Using VASP and PBE+U, we calculated the net spin moment per atom and volume per atom of 8 crystals of space group Im-3, and the table that follows lists them for each crystal.

```
crystal,net moment per atom (μB),volume per atom (Å³)
LaCo7O12,0.100,9.4
MgMn4Ni3O12,0.300,9.7
CaMn4Ni3O12,0.300,9.8
LuMn3Ni4O12,0.800,9.9
SrMn4Ni3O12,0.900,10.1
Mn4CdCo3O12,1.050,10.2
Mn7PbO12,1.350,10.8
EuPt4Ge12,0.408,19.7
```

As for the volume per atom, the two ends of the range are marked by EuPt4Ge12 with 19.7 Å³ and by LaCo7O12 with 9.4 Å³. As a rule, though not without exceptions, the crystals whose net spin moment per atom is larger are also those whose volume per atom is larger.

Contrary to this tendency, SrMn4Ni3O12 has a larger net spin moment per atom than EuPt4Ge12 (0.900 μB against 0.408 μB), while its volume per atom is smaller (10.1 Å³ against 19.7 Å³). The series MgMn4Ni3O12 9.7 Å³, CaMn4Ni3O12 9.8 Å³, SrMn4Ni3O12 10.1 Å³ shows what happens when one element moves down its group: the volume per atom rises with every step.